### Calculated effective hole mass and minimum direct gap of single layers

Below are the effective hole mass and minimum direct gap of 7 single layers, obtained from LDA calculations in Quantum ESPRESSO. All structures were first relaxed with r2SCAN and then used for these calculations.

| crystal | hole mass (mₑ) | minimum direct gap (eV) |
|---|---|---|
| SiPH6F | 3.543 | 5.0 |
| GePH6F | 3.541 | 4.4 |
| PH6CF | 2.954 | 4.5 |
| ZrSn3S8 | 0.354 | 1.1 |
| HfSn3S8 | 0.347 | 1.1 |
| Al2TeSe | 0.235 | 1.8 |
| In2TeSe | 0.218 | 1.0 |

No crystal in the table exceeds SiPH6F in effective hole mass, at 3.543 mₑ, and none falls below In2TeSe, at 0.218 mₑ. Crystals with a larger effective hole mass tend to have a larger minimum direct gap as well. Compared with Al2TeSe, ZrSn3S8 has a larger effective hole mass (0.354 mₑ against 0.235 mₑ) but a smaller minimum direct gap (1.1 eV against 1.8 eV), contrary to the trend. The 3 crystals that contain fluorine have a mean effective hole mass of 3.346 mₑ, the others one of 0.288 mₑ.